# Longitudinal speed of sound, Grüneisen parameter and bulk modulus of crystals that contain hafnium

All 16 crystals that contain hafnium in the table were run with PBEsol in Quantum ESPRESSO 7.5, and the columns give longitudinal speed of sound, Grüneisen parameter and bulk modulus.

```
crystal            longitudinal speed of sound (km/s)  Grüneisen parameter at 300 K  bulk modulus (GPa)
HfSe2 (P2_1/c)                                  3.564                           0.7               58.44
HfSO (P2_13)                                    5.278                           1.0              152.95
HfTiH4 (P4/mmm)                                 4.922                           1.2              152.09
HfBe (CsCl type)                                4.641                           1.2              128.61
Y2HfB6 (R-3m)                                   8.055                           1.3              200.06
HfTi2B6 (R-3m)                                  9.297                           1.3              262.01
ZrHfGe2 (P4/mmm)                                4.662                           1.5              123.33
HfAl3 (I4/mmm)                                  6.042                           1.5              112.65
HfSiSe (P4/nmm)                                 5.134                           1.5              122.57
HfTi2C3 (I4/mmm)                                7.936                           1.6              256.54
HfSi (Cmcm)                                     5.341                           1.6              162.49
Sc3HfN4 (Pm-3m)                                 8.361                           1.7              235.53
Zr2HfCN2 (I4/mmm)                               7.417                           1.7              264.69
Hf2TiN3 (I4/mmm)                                6.696                           1.7              283.53
HfTi2N3 (I4/mmm)                                7.826                           1.7              285.43
ZrHf3N4 (Pm-3m)                                 6.436                           1.8              289.58
```

For HfSe2 the longitudinal speed of sound is 3.564 km/s, the lowest in the set, whereas HfTi2B6 reaches 9.297 km/s, the highest. By and large, the bulk modulus is higher for crystals whose longitudinal speed of sound is higher. Sc3HfN4 goes against this: its longitudinal speed of sound is higher than that of ZrHf3N4 (8.361 km/s against 6.436 km/s), yet its bulk modulus is lower, 235.53 GPa against 289.58 GPa. If you take the 5 crystals that contain nitrogen, their longitudinal speed of sound averages 7.347 km/s, while the rest come to 5.897 km/s.